# Density and lattice parameter a of crystals of space group P321, calculated values

Using SevenNet at the SevenNet-l3i5 level, I obtained the density and lattice parameter a of 13 crystals of space group P321, as listed below. The mean atomic mass is not a result of my calculations. It follows directly from the formula.

```
crystal   density (g/cm³)  mean atomic mass (u)  a (Å)
Zr3Hf3O2              9.7                 105.1  5.635
TaNbN2               10.7                  75.5  5.259
LiAu2F6               6.4                  57.2  5.461
Si3Sn2C               4.4                  55.6  6.726
HfTiO4                3.1                  48.4  5.986
Mg4Ta2O9              5.8                  40.2  5.267
Si3SnC2               4.2                  37.8  5.956
SnSiO4                2.9                  35.1  5.339
TiGeO4                2.5                  30.7  5.401
LiCu2F6               4.2                  27.6  5.053
SiGeO4                2.6                  27.5  5.166
Si3GeO8               2.4                  23.7  5.130
SiCO4                 2.5                  17.3  4.450
```

I find the highest density for TaNbN2 (10.7 g/cm³) and the lowest for Si3GeO8 (2.4 g/cm³). In most cases, the crystal with the higher mean atomic mass also has the higher density.

Not every pair follows this. For SnSiO4 the mean atomic mass is 35.1 u and for LiCu2F6 it is 27.6 u, so SnSiO4 has the higher mean atomic mass, yet the density of SnSiO4, 2.9 g/cm³, is lower than that of LiCu2F6, 4.2 g/cm³. The volume per atom explains this. For SnSiO4 it is 19.9 Å³, for LiCu2F6 only 10.8 Å³, which outweighs the heavier atoms of SnSiO4 and makes SnSiO4 the less dense crystal. The 6 crystals that contain silicon have a mean density of 3.2 g/cm³. For the others the mean is 6.1 g/cm³.